**Worked example: the mean nearest-neighbour distance and band gap of sheets that contain antimony**

In this example we consider 11 sheets that contain antimony. For each of them the mean nearest-neighbour distance and band gap were calculated at the PBE level using SIESTA 5.4.2, and the results are collected in the following table.

| crystal | mean nearest-neighbour distance (Å) | band gap (eV) |
|---|---|---|
| GeBiSbTe4 | 3.03 | 0.342 |
| InGeSbTe4 | 2.98 | 0.165 |
| ScBiSb2Te4Se2 | 2.96 | 0.962 |
| ScGeSbTe4 | 2.94 | 0.808 |
| GaSbTe3 | 2.92 | 0.000 |
| BiSbSe3 | 2.90 | 0.664 |
| NiSb2Te4 | 2.89 | 0.000 |
| Sc3BiSb4Te8Se4 | 2.89 | 0.911 |
| GaSbTe2Se | 2.87 | 0.000 |
| ScSbTeSe2 | 2.84 | 1.272 |
| GeSb2Se4 | 2.82 | 0.000 |

The band gap does not follow the mean nearest-neighbour distance in any clear way here. Of the crystals in the table, GeBiSbTe4 has the largest mean nearest-neighbour distance, 3.03 Å, and GeSb2Se4 has the smallest, 2.82 Å.